# Crystals with the cubic perovskite structure that contain fluorine: formation energy and band gap

I ran PBEsol calculations in GPAW for 9 crystals with the cubic perovskite structure that contain fluorine. The table gives their formation energy and band gap. The mean atomic mass is simply taken from the composition.

```
crystal,formation energy (eV/atom),band gap (eV),mean atomic mass (u)
KCuF3,-2.074,0.0,32
CsCdF3,-2.442,3.2,60
NaCdF3,-2.217,2.4,38
KCdF3,-2.394,2.9,42
MnAgF3,-1.573,0.0,44
RbMgF3,-3.260,7.1,33
RbCdF3,-2.420,3.0,51
KAgF3,-1.828,0.0,41
NaAgF3,-1.655,0.0,38
```

Crystals with a higher formation energy mostly have a smaller band gap. It is a tendency, not a strict rule. Only one element changes along NaCdF3 -2.217 eV/atom, KCdF3 -2.394 eV/atom, RbCdF3 -2.420 eV/atom, CsCdF3 -2.442 eV/atom, going down a group. The formation energy falls at each step. The highest formation energy belongs to MnAgF3, with -1.573 eV/atom. The lowest belongs to RbMgF3, with -3.260 eV/atom. Split the table by whether the crystals contain silver. The 3 that do average -1.685 eV/atom in formation energy, the others -2.468 eV/atom. Keep in mind that PBEsol tends to give band gaps below the measured values.